The table lists the surface energy and mean nearest-neighbour distance of 10 films that contain arsenic, calculated with SevenNet-0 in SevenNet.

| crystal | crystal structure | film | surface energy (J/m²) | mean nearest-neighbour distance (Å) |
|---|---|---|---|---|
| Tl2Ag2AsCl(100) | Pmn2_1 | 4.6 Å | 0.133 | 2.6675 |
| GaIn4Bi3As2(100) | I-4m2 | 4.6 Å | 0.267 | 2.7173 |
| In2SbAs(11-20) | R3m | 8.9 Å | 0.328 | 2.7138 |
| InAs(110) | zinc blende | 10.9 Å | 0.395 | 2.6638 |
| In5As2P3(100) | I-4m2 | 8.4 Å | 0.461 | 2.5758 |
| AlInAsP(11-20) | R3m | 4.1 Å | 0.474 | 2.4085 |
| MgSnAs2(110) | I-42d | 10.8 Å | 0.481 | 2.6218 |
| AlGa5As6(010) | Cm | 12.2 Å | 0.544 | 2.4671 |
| BaNi2As2(101) | I4/mmm | 11.6 Å | 0.546 | 2.5096 |
| Al3As2P(100) | I-4m2 | 5.9 Å | 0.663 | 2.3857 |

The surface energy is highest for Al3As2P(100) (0.663 J/m²) and lowest for Tl2Ag2AsCl(100) (0.133 J/m²). Mean nearest-neighbour distance and surface energy mostly run opposite: a larger mean nearest-neighbour distance usually means a lower surface energy. An exception: the mean nearest-neighbour distance of BaNi2As2(101) is larger than that of AlInAsP(11-20) (2.5096 Å against 2.4085 Å), but its surface energy is higher (0.546 J/m² against 0.474 J/m²). Average surface energy of the 3 crystals that contain aluminium: 0.560 J/m². Of the others: 0.373 J/m².